Here we collect the minimum direct gap, ionisation energy and electron affinity of 19 films that contain silicon. The values come from calculations with r2SCAN, run in VASP.

| crystal | crystal structure | film | minimum direct gap (eV) | ionisation energy (eV) | electron affinity (eV) |
|---|---|---|---|---|---|
| SiGeO4(001) | P2_1 | 14.1 Å | 3.5 | 8.38 | 4.89 |
| Cs2SiF6(110) | Fm-3m | 6.3 Å | 7.4 | 8.12 | 0.69 |
| TiSiO4(010) | Cmmm | 12.6 Å | 1.5 | 7.96 | 6.48 |
| SiO2(001) | rutile | 9.4 Å | 3.3 | 7.02 | 3.70 |
| ZnSiP2(110) | I-42d | 3.8 Å | 1.7 | 6.05 | 4.32 |
| Rb2SiI5Br(100) | I4mm | 15.8 Å | 0.7 | 5.95 | 5.24 |
| SiC(11-20) | wurtzite | 4.6 Å, H-capped | 4.1 | 5.68 | 1.58 |
| Ag2HgSiTe4(100) | I-42m | 9.4 Å | 0.7 | 5.39 | 4.94 |
| Si3Ge2Sn(11-20) | P3m1 | 4.0 Å, H-capped | 2.3 | 5.15 | 2.85 |
| Si5Sn(11-20) | P3m1 | 8.0 Å, H-capped | 1.4 | 4.82 | 3.42 |
| Si3Sn(100) | Pmn2_1 | 10.1 Å, H-capped | 1.2 | 4.76 | 3.55 |
| Si2GeSn(11-20) | R3m | 8.3 Å, H-capped | 1.4 | 4.71 | 3.27 |
| SiGeSn2(11-20) | P3m1 | 8.4 Å, H-capped | 1.3 | 4.68 | 3.52 |
| CdSiBi2(110) | I-42d | 11.5 Å | 0.5 | 4.42 | 4.14 |
| TiSiC2(11-20) | P3m1 | 4.9 Å | 0.7 | 4.29 | 3.71 |
| Si2GeSnC2(100) | I-4m2 | 3.5 Å | 0.5 | 4.08 | 3.60 |
| Mg2Si(311) | antifluorite | 22.9 Å | 0.2 | 3.83 | 3.62 |
| Zr2TaSiC4(11-20) | P3m1 | 6.8 Å | 0.2 | 3.40 | 3.18 |
| Ba2Si(111) | antifluorite | 4.6 Å | 0.9 | 2.11 | 1.72 |

There is a trend between the minimum direct gap and the ionisation energy. Crystals with a larger minimum direct gap mostly show a higher ionisation energy. Si2GeSn(11-20) and Rb2SiI5Br(100) break the pattern. The minimum direct gap is 1.4 eV for Si2GeSn(11-20) and 0.7 eV for Rb2SiI5Br(100). The ionisation energy is 4.71 eV for Si2GeSn(11-20) and 5.95 eV for Rb2SiI5Br(100), so that of Si2GeSn(11-20) is lower.